# Table of formation energy and lattice parameter a for crystals of the NiAs type

The table contains 17 crystals of the NiAs type. For each crystal it shows the formation energy and lattice parameter a, calculated with r2SCAN in GPAW.

| crystal | formation energy (eV/atom) | a (Å) |
|---|---|---|
| PtSb | -0.4303 | 4.1773 |
| SiSn | 0.4929 | 3.8729 |
| NiTe | -0.1580 | 3.9845 |
| LiBi | -0.1931 | 4.4759 |
| ZrSi | -0.5685 | 3.7587 |
| CdS | -0.6901 | 3.8378 |
| GeS | -0.0688 | 3.7181 |
| CrTe | -0.3868 | 4.1252 |
| PbO | -0.9509 | 3.5732 |
| NiAs | -0.2906 | 3.6068 |
| PdTe | -0.3590 | 4.1784 |
| TiGe | -0.4943 | 3.5944 |
| BaO | -2.6905 | 3.8098 |
| PtTe | -0.2095 | 4.2325 |
| InS | -0.5078 | 3.8332 |
| BaS | -2.3195 | 4.4518 |
| RuGe | -0.1553 | 3.4307 |

In this table, the lattice parameter a and the formation energy show no clear relation.